Densities of states near the Fermi level in crystals that contain silicon, computed values

Calculated values only: densities of states near the Fermi level of 15 crystals that contain silicon, obtained with VASP at the LAK level. Geometries come from an earlier relaxation with PBEsol. Mean atomic mass follows from the chemical formula alone and is given for comparison.

```
crystal            mean atomic mass (u)  DOS within 0.2 eV of the Fermi level (states/eV per atom)
V2CoRuSi2 (R-3m)                   53.0                                                       0.84
LaRu3Si2 (P6/mmm)                  83.0                                                       0.77
NbMnSi (P-62m)                     58.6                                                       0.65
CaNi2Si2 (I4/mmm)                  42.7                                                       0.56
Zr2TiNbSi4 (Pmm2)                  54.4                                                       0.50
ZrTi3Si4 (Pmmm)                    43.4                                                       0.50
TiCr3Si4 (R3)                      39.5                                                       0.48
LaRu2Si2 (I4/mmm)                  79.4                                                       0.41
ZrPt3Si3Ge (Pm)                   104.2                                                       0.41
MnCo2Si (Heusler)                  50.2                                                       0.26
ScCu2Si2 (I4/mmm)                  45.6                                                       0.20
Li4SiSnP4 (Amm2)                   29.8                                                       0.18
CoPtSiGe (Pmn2_1)                  88.7                                                       0.18
Ni2IrSi6 (Immm)                    53.1                                                       0.14
Si2GeSn2 (R3m)                     73.2                                                       0.01
```

Between Si2GeSn2 (0.01 states/eV per atom) and V2CoRuSi2 (0.84 states/eV per atom) lies the whole spread of density of states near the Fermi level in this table. Within this set, the density of states near the Fermi level cannot be read off from the mean atomic mass. With mean atomic masses of 53.0 u and 53.1 u, V2CoRuSi2 and Ni2IrSi6 are close, but their densities of states near the Fermi level of 0.84 states/eV per atom and 0.14 states/eV per atom are not. Mean density of states near the Fermi level: 0.67 states/eV per atom for the 3 crystals that contain ruthenium, 0.34 states/eV per atom for all others.